### Results for the transverse speed of sound and maximum zone-centre phonon frequency without LO shift of crystals that contain vanadium

Calculations with PET-OMat-S in UPET gave the transverse speed of sound and maximum zone-centre phonon frequency without LO shift for 12 crystals that contain vanadium, which are tabulated below.

\begin{tabular}{lrrr}
\hline
crystal & structure & transverse speed of sound (km/s) & max. phonon at Γ, no LO shift (cm⁻¹) \\
\hline
NbVCN & P3m1 & 4.30 & 693.8 \\
Li2VMn3O8 & C2/m & 3.70 & 647.6 \\
VCo2 & CdI2 type & 1.94 & 254.7 \\
V5CN4 & I4/m & 4.87 & 739.3 \\
HfTi2V2Si3 & Pmmm & 2.91 & 382.7 \\
Ti3V3C2N4 & C2/m & 5.14 & 680.7 \\
Nb2VCN2 & I4/mmm & 4.25 & 776.9 \\
TaVCo2 & P4/mmm & 2.45 & 252.3 \\
V3Co3Si2GeSn & Pm & 2.96 & 441.5 \\
Ta3VO8 & Cmmm & 3.14 & 757.2 \\
TaVC2 & P3m1 & 2.65 & 668.1 \\
Hf3V2CN4 & R3m & 3.56 & 634.4 \\
\hline
\end{tabular}

Crystals with a higher transverse speed of sound mostly showed a higher maximum zone-centre phonon frequency without LO shift as well. The comparison of Ti3V3C2N4 with Nb2VCN2 ran counter to this: a transverse speed of sound of 5.14 km/s against 4.25 km/s came with a maximum zone-centre phonon frequency without LO shift of 680.7 cm⁻¹ against 776.9 cm⁻¹, so the maximum zone-centre phonon frequency without LO shift of Ti3V3C2N4 was lower. Of the crystals listed, Nb2VCN2 had the highest maximum zone-centre phonon frequency without LO shift (776.9 cm⁻¹) and TaVCo2 the lowest (252.3 cm⁻¹). The 3 crystals that contain cobalt had a mean maximum zone-centre phonon frequency without LO shift of 316.2 cm⁻¹, compared with 664.5 cm⁻¹ for the others.